**Calculated distance to the site's neighbours and change in volume per atom for point defects in crystals that contain platinum**

The table holds calculated distance to the site's neighbours and change in volume per atom for 11 point defects in crystals that contain platinum. All runs used SevenNet-0 in SevenNet.

```
crystal,crystal structure,defect,mean distance to neighbours (Å),change in volume (%)
Fe4CoNi2Pt,P4/mmm,"B-doped, cell of 32 atoms",2.60,-1.5
Zn2Pt,antifluorite,"Cu-doped, cell of 24 atoms",2.54,-0.9
Ba4Ti2PtO10,Cmce,"V-doped, cell of 34 atoms",1.90,-0.6
Co2NiPt,Pmmm,12.5% Zn,2.58,-0.5
AlPt,P2_13,"Ir-doped, cell of 32 atoms",2.59,-0.3
In2Pt8As,P4/mmm,6.25% Ag,2.89,0.5
Hf2NiPtGe2,P-4m2,"Cu-doped, cell of 24 atoms",2.57,0.5
HfPtSi,Pnma,12.5% Ag,2.87,0.7
CoNiPt2Si4,Pm,"Pd-doped, cell of 32 atoms",2.64,1.2
Pt2Sn3,P6_3/mmc,16.7% Bi,3.00,2.5
CoNiPt,P3m1,25% Pd,2.65,2.7
```

Where the distance to the site's neighbours is larger, the change in volume per atom is usually larger too. Compare B-doped Fe4CoNi2Pt with Cu-doped Hf2NiPtGe2: B-doped Fe4CoNi2Pt has the larger distance to the site's neighbours (2.60 Å versus 2.57 Å), but a change in volume per atom (−1.5 %) that is smaller than that of Cu-doped Hf2NiPtGe2 (0.5 %). Of all entries, CoNiPt with 25% Pd shows the largest change in volume per atom, 2.7 %. At the other end is B-doped Fe4CoNi2Pt, with −1.5 %.